The table below lists the outward shift of the neighbours and gap between filled and empty levels of 11 point defects in crystals that contain oxygen, all calculated with PBEsol in the unnamed code.

| crystal | crystal structure | defect | mean outward shift of neighbours (Å) | gap between filled and empty levels (eV) |
|---|---|---|---|---|
| Ba2LaTaO6 | R-3 | Ba vacancy, cell of 39 atoms | 0.37 | 0.00 |
| Si6GeSnO16 | C2 | O vacancy (site 3 of 8), cell of 23 atoms | -0.27 | 3.72 |
| Y2Mn2O7 | Fd-3m | Mn vacancy, cell of 43 atoms | 0.18 | 0.00 |
| ZrHfSi2O8 | C2/m | Si vacancy, cell of 35 atoms | 0.55 | 0.75 |
| AlGa2InO6 | Cm | O vacancy (site 2 of 6), cell of 29 atoms | -0.04 | 2.27 |
| NbAlO4 | Pnc2 | Nb-on-Al antisite, cell of 48 atoms | 0.09 | 0.00 |
| ZnIn2O4 | spinel | In vacancy, cell of 27 atoms | 0.18 | 0.00 |
| TiSnPb2O6 | P4mm | Sn-on-Ti antisite, cell of 40 atoms | 0.09 | 2.49 |
| Mg7ZnO8 | Cmmm | Mg vacancy (site 3 of 4), cell of 63 atoms | 0.16 | 0.00 |
| ZrO2 | P4_2/nmc | O vacancy, cell of 23 atoms | -0.04 | 0.99 |
| Hf2SiSnO8 | I-4m2 | Hf-on-Sn antisite, cell of 48 atoms | 0.00 | 3.63 |

There is a tendency for a larger outward shift of the neighbours to go with a smaller gap between filled and empty levels. It is a tendency, not a strict rule. An example that does not fit is the Si vacancy in ZrHfSi2O8, whose outward shift of the neighbours of 0.55 Å is larger than the 0.09 Å of the Nb-on-Al antisite in NbAlO4, while its gap between filled and empty levels, at 0.75 eV, is larger than the 0.00 eV of the Nb-on-Al antisite in NbAlO4. Likewise, the Sn-on-Ti antisite in TiSnPb2O6 has a larger outward shift of the neighbours than the O vacancy in ZrO2 (0.09 Å and -0.04 Å), but the gap between filled and empty levels of the Sn-on-Ti antisite in TiSnPb2O6 is larger than that of the O vacancy in ZrO2, with 2.49 eV against 0.99 eV. The 3 crystals that contain tin have a mean gap between filled and empty levels of 3.28 eV, the others one of 0.50 eV.